### Distance to the site's neighbours, change in volume per atom and maximum gap near the Fermi level of point defects in crystals that contain tungsten from calculation

The table below lists the distance to the site's neighbours, change in volume per atom and maximum gap near the Fermi level of 10 point defects in crystals that contain tungsten, all of which were calculated with PBE+D3(BJ) in VASP 6.6.1.

| crystal | crystal structure | defect | mean distance to neighbours (Å) | change in volume (%) | max. gap near the Fermi level (eV) |
|---|---|---|---|---|---|
| W4TeS7 | P3m1 | Mo-doped, cell of 36 atoms | 2.415 | −0.02 | 0.39 |
| W2Se3S | P3m1 | P-doped, cell of 24 atoms | 2.420 | −0.67 | 0.42 |
| WMoTeSe3 | P3m1 | 16.7% P | 2.428 | −1.50 | 0.22 |
| W4Se5S3 | P3m1 | 6.67% Cl | 2.495 | −0.68 | 0.30 |
| WMoSeS3 | P3m1 | Cl-doped, cell of 36 atoms | 2.525 | −0.15 | 0.42 |
| WMoS4 | P-6m2 | In-doped, −3% biaxial strain in the (0001) plane, cell of 24 atoms | 2.536 | 0.66 | 0.58 |
| W4Se7S | P3m1 | As-doped, cell of 36 atoms | 2.538 | −0.31 | 0.40 |
| W3MoTe4Se4 | Pmm2 | As-doped, cell of 24 atoms | 2.539 | −2.24 | 0.35 |
| WMoSe2S2 | P-6m2 | 12.5% As, +1.5% biaxial strain in the (0001) plane | 2.542 | −1.12 | 0.49 |
| WMoSe4 | Pmma | I-doped, cell of 24 atoms | 2.762 | 1.42 | 0.52 |

The maximum gap near the Fermi level and the change in volume per atom broadly rise together: crystals whose maximum gap near the Fermi level is larger usually also have a larger change in volume per atom. Not all crystals follow the trend, as WMoSe2S2 with 12.5% As and Mo-doped W4TeS7 show. The maximum gap near the Fermi level is larger for WMoSe2S2 with 12.5% As (0.49 eV versus 0.39 eV), but the change in volume per atom of WMoSe2S2 with 12.5% As, −1.12 %, is smaller than that of Mo-doped W4TeS7, −0.02 %. Splitting the table into the 3 crystals that contain tellurium and the rest, we obtain mean change in volume per atom values of −1.25 % and −0.12 %, respectively.